# Calculated density and elastic constant C33 for crystals of space group P-62m

I calculated the density and elastic constant C33 of 11 crystals of space group P-62m with PBEsol, using Quantum ESPRESSO 7.5, and the values are collected in the table below.

| crystal | density (g/cm³) | C33 (GPa) |
|---|---|---|
| CaLiP | 2.29 | 127 |
| NaCaP | 2.35 | 100 |
| K5AgTe3 | 2.98 | 20 |
| BaNaP | 3.84 | 75 |
| Ba2SrCl6 | 3.96 | 58 |
| Sc3Al3Ga2Ni | 4.58 | 178 |
| TiNiSi | 5.83 | 297 |
| Sc3Al3Ga2Ir | 5.86 | 201 |
| Sc3Al3Ga2Pt | 5.87 | 202 |
| TiPdSi | 6.96 | 243 |
| Al2Ir | 9.47 | 276 |

There is a loose tendency for crystals with a higher density to have a higher elastic constant C33 too. I'd point out Ba2SrCl6 and CaLiP as a counterexample. Ba2SrCl6 has a density of 3.96 g/cm³ and CaLiP one of 2.29 g/cm³, while their elastic constants C33 are 58 GPa and 127 GPa, so the elastic constant C33 of Ba2SrCl6 is lower. Split by whether they contain phosphorus, the crystals give mean elastic constants C33 of 101 GPa (those 3) and 184 GPa (the rest).